# Notes on densities of states near the Fermi level in crystals of two elements

Table of densities of states near the Fermi level, calculated with PBE in VASP, covering 8 crystals of two elements. Geometries: taken from a prior relaxation with PBEsol. Mean atomic masses were taken from the formulae and are not outputs of the runs.

| crystal | structure | DOS within 0.2 eV of the Fermi level (states/eV per atom) | mean atomic mass (u) |
|---|---|---|---|
| Ge3C | P-4m2 | 0.066 | 57.5 |
| MoP4 | C2/c | 0.083 | 44.0 |
| Li3Au | Fm-3m | 0.333 | 54.4 |
| Nb4N3 | I4/mmm | 0.402 | 59.1 |
| MoC | zinc blende | 0.596 | 54.0 |
| Ga7Mo | Fm-3m | 0.708 | 73.0 |
| YNi | Pnma | 0.741 | 73.8 |
| Co3Ru | P6_3/mmc | 1.316 | 69.5 |

Range of density of states near the Fermi level: from 0.066 states/eV per atom for Ge3C up to 1.316 states/eV per atom for Co3Ru. There is a general tendency here for a higher density of states near the Fermi level to go with a higher mean atomic mass. MoC goes against this: its density of states near the Fermi level is higher than that of Ge3C (0.596 states/eV per atom against 0.066 states/eV per atom), yet its mean atomic mass of 54.0 u is lower than the 57.5 u of Ge3C.